### Table: volume per atom and band gap for crystals that contain oxygen

Below are the volume per atom and band gap of 8 crystals that contain oxygen. None of these numbers comes from experiment. They were all calculated in Quantum ESPRESSO 7.5 at the LDA level.

| crystal | volume per atom (Å³) | band gap (eV) |
|---|---|---|
| SiO2 (P4_2/mnm) | 7.675 | 5.81 |
| TiNbO4 (P-4m2) | 9.680 | 0.00 |
| LiNbCrO4 (Imma) | 10.203 | 0.00 |
| LiLaP2O7 (I-4m2) | 10.211 | 0.00 |
| PtO2 (CdI2 type) | 11.004 | 1.29 |
| LaAlPbO4 (I4mm) | 12.462 | 2.35 |
| MgO (P4/mmm) | 15.217 | 1.85 |
| Nb2O5 (I4/mmm) | 18.459 | 0.99 |

In this table, 3 crystals contain niobium. Their mean band gap is 0.33 eV. The remaining crystals average 2.26 eV. Look at the volume per atom and band gap columns side by side. No clear trend appears in this set.